The table below lists the volume per atom, basal-plane product of resistivity and mean free path and c-axis phonon-limited resistivity at 300 K of 9 crystals that contain zirconium, calculated with PBEsol in the unnamed code.

| crystal | structure | volume per atom (Å³) | basal-plane product of resistivity and mean free path (×10⁻¹⁶ Ω m²) | c-axis phonon-limited resistivity at 300 K (μΩ cm) |
|---|---|---|---|---|
| Zr2TiC3 | P-3m1 | 11.8 | 30.87 | 15 |
| ZrHf2C3 | P-3m1 | 12.4 | 28.89 | 15 |
| ZrHfC2 | R-3m | 12.5 | 30.45 | 15 |
| Zr2HfC3 | I4/mmm | 12.6 | 33.98 | 17 |
| ZrHfB2 | P4/mmm | 14.0 | 7.10 | 10 |
| ZrNbSi2 | R-3m | 17.7 | 13.29 | 76 |
| ZrTiGe2 | R-3m | 18.3 | 46.09 | 34 |
| Zr2CuSb3 | P-4m2 | 21.4 | 15.74 | 127 |
| Zr2PdSb3 | P-4m2 | 21.8 | 14.61 | 185 |

At 185 μΩ cm, the c-axis phonon-limited resistivity at 300 K of Zr2PdSb3 is the highest listed, whereas that of ZrHfB2, at 10 μΩ cm, is the lowest. Sorting the table by volume per atom shows the c-axis phonon-limited resistivity at 300 K changing in the same direction in most cases, if not in all. Compare ZrHfB2 with Zr2TiC3. The former has the larger volume per atom, 14.0 Å³ against 11.8 Å³, but its c-axis phonon-limited resistivity at 300 K is lower, 10 μΩ cm against 15 μΩ cm. Separating out the 4 crystals that contain hafnium gives a mean c-axis phonon-limited resistivity at 300 K of 14 μΩ cm for that group and 87 μΩ cm for the remainder.